# Computed minimum direct gaps of crystals that contain lanthanum

This file holds minimum direct gaps for 11 crystals that contain lanthanum. The values come from HSE06@PBE calculations run in GPAW 26.7.0. The crystal structures were relaxed with r2SCAN before these calculations. Mean atomic mass comes from the chemical formula, not from the calculations.

```
crystal            minimum direct gap (eV)  mean atomic mass (u)
BaLaAlO4 (I4mm)                      4.718                  52.5
LaYAl2O6 (P-3m1)                     5.423                  37.8
NaLaO2 (R-3m)                        5.917                  48.5
La2LuInO6 (R3)                       5.560                  66.4
La2Se2S (P-3m1)                      2.761                  93.6
LaYAl2O6 (R32)                       6.588                  37.8
LaZrNO2 (Imma)                       3.172                  55.2
La2HfPbO6 (R-3)                      3.786                  76.0
LaAgO2 (R-3m)                        4.549                  69.7
NaLaZr2O6 (I-42m)                    5.728                  44.0
La3LuO6 (Cm)                         5.854                  68.8
```

The largest minimum direct gap belongs to LaYAl2O6 (R32) (6.588 eV). The smallest minimum direct gap belongs to La2Se2S (2.761 eV). Crystals with a higher mean atomic mass mostly have a smaller minimum direct gap. There are exceptions. The trend does not hold for La3LuO6 and BaLaAlO4. Mean atomic mass: 68.8 u for La3LuO6, 52.5 u for BaLaAlO4. Minimum direct gap: 5.854 eV for La3LuO6, 4.718 eV for BaLaAlO4. So La3LuO6 has the higher mean atomic mass, but its minimum direct gap is larger.